For 9 crystals of space group Pmmm that contain nitrogen we list here the minimum direct gap, density and mean nearest-neighbour distance, which were obtained from calculations with PBE, carried out in VASP.

| crystal | minimum direct gap (eV) | density (g/cm³) | mean nearest-neighbour distance (Å) |
|---|---|---|---|
| YScInN3 | 1.04 | 6.107 | 2.33 |
| YScGaN3 | 0.89 | 5.568 | 2.25 |
| Sc3InN4 | 0.73 | 5.322 | 2.26 |
| Y2ScInN4 | 0.65 | 6.000 | 2.36 |
| Li3Cu3AsN | 0.60 | 3.054 | 2.07 |
| YScAlN3 | 0.55 | 4.763 | 2.20 |
| Sc6AlInN8 | 0.52 | 4.768 | 2.19 |
| Sc3GaN4 | 0.52 | 4.848 | 2.21 |
| Sc3AlN4 | 0.32 | 4.168 | 2.18 |

The density broadly follows the mean nearest-neighbour distance, so that crystals whose mean nearest-neighbour distance is larger tend to have a density that is higher too. The tendency does not hold everywhere. Compared with YScGaN3, Sc3InN4 has the larger mean nearest-neighbour distance (2.26 Å against 2.25 Å) but a density that is lower, 5.322 g/cm³ against 5.568 g/cm³.